# Computed band gap and lattice parameter a for crystals of space group P4/mmm

Calculations with LDA+U in SIESTA provided the band gap and lattice parameter a of the 9 crystals of space group P4/mmm listed here. The mean atomic mass is not a calculated result but follows directly from the formula.

```
crystal     mean atomic mass (u)  band gap (eV)  a (Å)
SrTi2SnO6                     40           1.79  3.884
ZrTiPb2O6                     65           1.97  4.034
Sr2TiSnO6                     44           2.80  5.599
BaSrTi2O6                     42           2.06  3.923
Ba2TiSnO6                     54           2.31  5.702
Ca2ZrTiO6                     32           1.98  3.967
Ba2ZrTiO6                     51           2.10  4.074
Sr2ZrTiO6                     41           2.14  4.008
BaSr2Ti3O9                    40           2.12  3.911
```

Among these crystals, the lattice parameter a is largest for Ba2TiSnO6, at 5.702 Å, and smallest for SrTi2SnO6, at 3.884 Å. As a tendency, the mean atomic mass is higher for the crystals with a larger lattice parameter a. Sr2TiSnO6 does not follow this tendency: its lattice parameter a is larger than that of ZrTiPb2O6 (5.599 Å compared with 4.034 Å), yet its mean atomic mass is lower (44 u compared with 65 u). Along Ca2ZrTiO6 3.967 Å, Sr2ZrTiO6 4.008 Å, Ba2ZrTiO6 4.074 Å, where a single element moves down its group, the lattice parameter a grows at each step. A mean lattice parameter a of 5.062 Å is found for the 3 crystals that contain tin, against 3.986 Å for the remaining ones. With nearly equal lattice parameter a, 4.034 Å for ZrTiPb2O6 and 3.967 Å for Ca2ZrTiO6, the two crystals still differ clearly in mean atomic mass, 65 u compared with 32 u.